## Distance to the site's neighbours and substitution energy of nitrogen-doped crystals

For 10 nitrogen-doped crystals, the distance to the site's neighbours and substitution energy were calculated with MACE-MPA-0+D3(BJ), using MACE. The results are given in the following table.

| crystal | crystal structure | defect | mean distance to neighbours (Å) | substitution energy (eV) |
|---|---|---|---|---|
| MgZnCdO3 | Cm | N-doped, cell of 24 atoms | 2.0799 | 5.200 |
| K2O | P-3 | N-doped, cell of 27 atoms | 2.8046 | 5.131 |
| ZrHf2TiO8 | Pm | N-doped, cell of 24 atoms | 2.0682 | 5.057 |
| Na3InP2O8 | C2/m | N-doped, cell of 42 atoms | 1.6001 | 4.633 |
| YTaO4 | P2_1 | N-doped, cell of 24 atoms | 2.0285 | 4.337 |
| Zn3Cd2O5 | Cm | N-doped, cell of 30 atoms | 2.0544 | 4.189 |
| Nb4Ag2O11 | R3c | N-doped, cell of 34 atoms | 2.0463 | 4.139 |
| Sn4SeS7 | Pm | N-doped, cell of 24 atoms | 2.2011 | 2.710 |
| GaIn7As8 | Pmm2 | N-doped, cell of 32 atoms | 2.1624 | 1.131 |
| Si5SnC6 | P3m1 | N-doped, cell of 48 atoms | 1.9648 | -1.200 |

Among these crystals, N-doped Na3InP2O8 had the smallest distance to the site's neighbours (1.6001 Å) and N-doped K2O the largest (2.8046 Å). The values in the table gave no indication that the distance to the site's neighbours depended on the substitution energy in a systematic way. For N-doped K2O and N-doped ZrHf2TiO8, the substitution energy nearly coincided (5.131 eV against 5.057 eV), but the distance to the site's neighbours did not (2.8046 Å against 2.0682 Å). The defect energies were calculated for neutral defects, with atoms exchanged against the pure elements.